The table lists the maximum gap near the Fermi level and substitution energy of 9 point defects in crystals that contain gallium, calculated with PBEsol in the unnamed plane-wave code.

```
crystal       crystal structure                                                             defect  max. gap near the Fermi level (eV)  substitution energy (eV)
GaCuSe2                   I-42d                                         Nb-doped, cell of 40 atoms                                 0.2                      1.41
GaInS2                   Pmn2_1                                          P-doped, cell of 32 atoms                                 1.0                      1.92
GaP                 zinc blende                                          V-doped, cell of 54 atoms                                 0.5                      1.22
GaAs                   wurtzite                                         Hg-doped, cell of 36 atoms                                 0.2                      1.42
ZnGa2O4                  spinel                                         Cu-doped, cell of 28 atoms                                 1.4                      2.73
Al3GaO6                      Cm                                          F-doped, cell of 30 atoms                                 3.2                      2.01
GaCuTe2                   I-42d  Mg-doped, +2% biaxial strain in the (001) plane, cell of 32 atoms                                 0.2                     −0.46
Al4Ga4As3P5                  Cm                                          C-doped, cell of 32 atoms                                 1.0                      2.57
Sc4Al2GaInN8               P2/m                                         Zn-doped, cell of 32 atoms                                 0.9                      3.46
```

Crystals with a larger maximum gap near the Fermi level mostly have a higher substitution energy as well. Against this tendency, F-doped Al3GaO6 has a larger maximum gap near the Fermi level than Zn-doped Sc4Al2GaInN8 (3.2 eV against 0.9 eV) and yet a lower substitution energy (2.01 eV against 3.46 eV).